Table of elastic constant C12 and elastic constant C44 for crystals of four elements

The table lists the elastic constant C12 and elastic constant C44 of 7 crystals of four elements. All values come from calculations with PBE in VASP 6.6.1.

| crystal | structure | C12 (GPa) | C44 (GPa) |
|---|---|---|---|
| Mg2HgTe2S | P3m1 | 29 | 12 |
| Ca2ZrPbO6 | P4/mmm | 121 | 49 |
| ZnBeTeSe | P3m1 | 36 | 26 |
| Be3HgTe2S2 | R3m | 39 | 29 |
| AlGaAg2O4 | P-3m1 | 82 | 18 |
| MgZnSeS | P3m1 | 41 | 18 |
| SrGe2PbO6 | P4/mmm | 105 | 135 |

Crystals with a higher elastic constant C12 tend to have a higher elastic constant C44 as well, though not in every case. Against the trend, the elastic constant C44 of AlGaAg2O4 is lower than that of Be3HgTe2S2, 18 GPa against 29 GPa, although its elastic constant C12 is higher, 82 GPa against 39 GPa. No crystal here exceeds Ca2ZrPbO6 in elastic constant C12 (121 GPa), and none falls below Mg2HgTe2S (29 GPa). The calculations leave open whether all of these crystals can be made, and some of them exist only on paper.